### Calculated density, formation energy and band gap of crystals of space group P2_1 that contain selenium

Using PBEsol in VASP, I worked out the density, formation energy and band gap for 6 crystals of space group P2_1 that contain selenium, and these calculated values make up the table below.

| crystal | density (g/cm³) | formation energy (eV/atom) | band gap (eV) |
|---|---|---|---|
| Na5AlSe2S2 | 2.57 | -1.11 | 2.3 |
| Cd3Se3O10 | 5.31 | -1.01 | 3.2 |
| RhIrSb2Se2 | 9.82 | -0.54 | 0.8 |
| Pd2Sb2TeSe | 8.29 | -0.41 | 0.0 |
| AlInAg2Se4 | 5.40 | -0.40 | 0.0 |
| Cu4SeSO2 | 5.83 | -0.33 | 0.0 |

The data suggest that the band gap tends to decrease as the formation energy increases, even if not every crystal follows this. One exception concerns Cd3Se3O10 and Na5AlSe2S2. The formation energy is higher for Cd3Se3O10 (-1.01 eV/atom) than for Na5AlSe2S2 (-1.11 eV/atom), while the band gap of Cd3Se3O10, at 3.2 eV, is larger than that of Na5AlSe2S2, at 2.3 eV. Measured band gaps are usually larger than those calculated with PBEsol.